Entries: 7 crystals that contain indium. Columns: formation energy, elastic constant C13, maximum zone-centre phonon frequency without LO shift and elastic constant C33, as calculated with PET-OMAD-S in UPET.

| crystal | structure | formation energy (eV/atom) | C13 (GPa) | max. phonon at Γ, no LO shift (cm⁻¹) | C33 (GPa) |
|---|---|---|---|---|---|
| CsInS2 | I-42d | -0.94 | 17 | 340.1 | 21 |
| Al2GaInBN5 | R3m | -0.68 | 93 | 1104.5 | 455 |
| GaIn2Se3 | P-3m1 | -0.42 | 37 | 137.3 | 63 |
| Ga2InSb2As | I-4m2 | -0.13 | 39 | 225.8 | 71 |
| InCu6AuS4 | R-3 | 0.01 | 46 | 259.3 | 57 |
| InCuAu2 | P3m1 | 0.06 | 111 | 205.3 | 183 |
| InAg2IN2 | I-4m2 | 0.52 | 62 | 473.8 | 128 |

- Crystals with a higher elastic constant C33 mostly have a higher elastic constant C13.
- The comparison between Al2GaInBN5 and InCuAu2 breaks the pattern. The elastic constant C33 is 455 GPa for Al2GaInBN5 and 183 GPa for InCuAu2, but the elastic constant C13 of Al2GaInBN5, 93 GPa, is lower than the 111 GPa found for InCuAu2.
- The elastic constant C33 spans 21 GPa (CsInS2) to 455 GPa (Al2GaInBN5).

Calculations like these leave open whether each crystal can be made. A few have never existed outside of paper.